VASP was used with SCAN to calculate mean nearest-neighbour distance, density and band gap. The calculations cover 13 crystals that contain oxygen. The table below gives the results. Unlike the other values, the mean atomic mass requires no calculation. The formula determines it.

```
crystal           structure  mean nearest-neighbour distance (Å)  density (g/cm³)  band gap (eV)  mean atomic mass (u)
SrO               rock salt                                2.579            5.014           3.73                 51.81
Ba2ScNbO6             Fm-3m                                2.206            5.999           3.12                 50.85
LaAlO3                 P3m1                                2.028            5.337           2.84                 42.78
SnSiO4               Pmn2_1                                1.852            5.931           2.81                 35.13
MgIn2O4              spinel                                2.069            5.926           2.52                 45.42
CuScO2                 R-3m                                1.898            4.578           2.49                 35.12
KNaNb2O6               Pmm2                                2.055            4.409           2.36                 34.39
Cs6Br4O                R-3c                                3.164            3.982           2.24                103.01
CrO                P4_2/mmc                                1.985            4.909           1.65                 34.00
WMoO6                  Cmm2                                1.764            5.590           1.46                 46.97
MoO2                 rutile                                1.997            6.207           0.00                 42.65
Hf3Nb2O10            I4/mmm                                2.172            9.272           0.00                 58.75
NbPbO3     cubic perovskite                                2.205            8.552           0.00                 69.62
```

Of all crystals in the table, Cs6Br4O has the largest mean nearest-neighbour distance, with 3.164 Å. WMoO6 has the smallest, with 1.764 Å. Sorting by mean atomic mass gives a rough picture of the mean nearest-neighbour distance. Crystals with a higher mean atomic mass mostly also have a larger mean nearest-neighbour distance. The tendency does not hold for every pair. For WMoO6, the mean atomic mass is higher than for KNaNb2O6 (46.97 u and 34.39 u), but the mean nearest-neighbour distance is smaller (1.764 Å and 2.055 Å).